# Maximum shift of a host atom and outward shift of the neighbours of silicon vacancies

Listed here are 10 silicon vacancies together with their maximum shift of a host atom and outward shift of the neighbours, each obtained from an r2SCAN calculation in VASP.

| crystal | crystal structure | defect | max. shift of a host atom (Å) | mean outward shift of neighbours (Å) |
|---|---|---|---|---|
| Cd2SiGeAs4 | I-4 | Si vacancy, cell of 31 atoms | 0.632 | −0.554 |
| Hf3Si2 | P4/mbm | Si vacancy, cell of 29 atoms | 0.034 | 0.001 |
| Si9Ge | I-4 | Si vacancy (site 2 of 3), cell of 39 atoms | 0.401 | −0.279 |
| Si6Ge5Sn | P3m1 | Si vacancy (site 2 of 6), cell of 35 atoms | 2.063 | −0.544 |
| WSi2 | I4/mmm | Si vacancy, cell of 26 atoms | 0.121 | −0.006 |
| Si5SnN8 | Pm | Si vacancy (site 2 of 5), cell of 27 atoms | 1.477 | −0.042 |
| Si | P6_3/mmc | Si vacancy, cell of 35 atoms | 0.187 | −0.101 |
| Si7Ge3 | C2 | Si vacancy (site 3 of 4), cell of 29 atoms | 0.274 | −0.190 |
| Cr3Si | Pm-3n | Si vacancy, cell of 31 atoms | 0.060 | −0.060 |
| Si7Sn | P-43m | Si vacancy (next to 4 Si), cell of 31 atoms | 0.516 | −0.246 |

Sorting the table by outward shift of the neighbours shows the maximum shift of a host atom changing in the opposite direction in most cases, if not in all. Among the crystals that break the pattern are the Si vacancy in Si5SnN8 and the Si vacancy in Si9Ge, where a larger outward shift of the neighbours for the Si vacancy in Si5SnN8 (−0.042 Å against −0.279 Å) goes with a larger maximum shift of a host atom (1.477 Å against 0.401 Å).

The crystals the Si vacancy in Cd2SiGeAs4 and the Si vacancy in Si6Ge5Sn have nearly the same outward shift of the neighbours, −0.554 Å and −0.544 Å, but their maximum shift of a host atom differs clearly, at 0.632 Å and 2.063 Å. The outward shift of the neighbours ranges from −0.554 Å for the Si vacancy in Cd2SiGeAs4 to 0.001 Å for the Si vacancy in Hf3Si2.